### Table: formation energy, density and band gap for crystals of space group Cm that contain bromine

Below are 9 crystals of space group Cm that contain bromine with their formation energy, density and band gap. The values were calculated with PBE+D3(BJ), using the unnamed code.

```
crystal     formation energy (eV/atom)  density (g/cm³)  band gap (eV)
Nb2Br5Cl3                       -1.218             4.21           0.80
CdBrCl                          -1.139             4.62           2.91
Be2IBr3                         -1.079             3.72           4.87
Nb2SeS3Br4                      -0.994             4.69           1.10
Bi4I3Br                         -0.528             6.98           0.54
Al2AsBr                         -0.321             3.20           0.00
In2SbBr                         -0.244             5.44           0.39
Ga2SbBr                         -0.239             4.98           0.63
Al2SbBr                         -0.166             3.82           0.40
```

The band gap is largest for Be2IBr3 (4.87 eV) and smallest for Al2AsBr (0.00 eV). The formation energy and the band gap mostly run opposite: where the formation energy is higher, the band gap tends to be smaller. An exception is Be2IBr3: its formation energy is higher than that of Nb2Br5Cl3 (-1.079 eV/atom against -1.218 eV/atom), yet its band gap is larger (4.87 eV against 0.80 eV). Down one group, with the rest of the formula fixed, the band gap has no consistent direction: Al2SbBr 0.40 eV, Ga2SbBr 0.63 eV, In2SbBr 0.39 eV.